Calculated with PBEsol in VASP, the formation energy, density and effective hole mass of 16 crystals that contain oxygen are collected in the table below.

```
crystal      structure  formation energy (eV/atom)  density (g/cm³)  hole mass (mₑ)
SiSnPb2O6          R-3                       -1.75             9.35           0.712
Lu2SO2            Ima2                       -3.04             8.54           1.781
Si2SnPbO8         Imm2                       -1.91             6.73           1.479
CaZr2PbO6         Cmmm                       -2.96             6.47           0.496
GdGa3O6             Cm                       -2.28             6.34           1.467
SiGe2SnO8         C2/m                       -1.99             6.03           1.338
Ba3SrZr2O8        Amm2                       -3.22             5.91           1.719
CdGe2SnO7           C2                       -1.64             5.69           2.439
Ag2SO4            Fddd                       -0.91             5.49           1.169
Mg3HfSn2O9      P4/mmm                       -1.96             5.45           1.633
Li4TaNb3O12         R3                       -2.71             5.37           2.157
Li3BiO4         Pmn2_1                       -1.58             5.12           1.062
Sr4CaO5           I4/m                       -2.86             4.80           0.813
ZrSi3O8           Immm                       -2.81             4.60           1.570
Sr2SeSO2           R3m                       -1.76             4.14           0.899
K8SiSn3O12          Pm                       -1.82             3.71           3.260
```

- Of all entries, K8SiSn3O12 has the largest effective hole mass at 3.260 mₑ, while CaZr2PbO6 has the smallest at 0.496 mₑ.
- Across these crystals, density shows no clear dependence on effective hole mass.
- Averaged over the 3 crystals that contain lead, the effective hole mass is 0.896 mₑ, against 1.639 mₑ for the rest.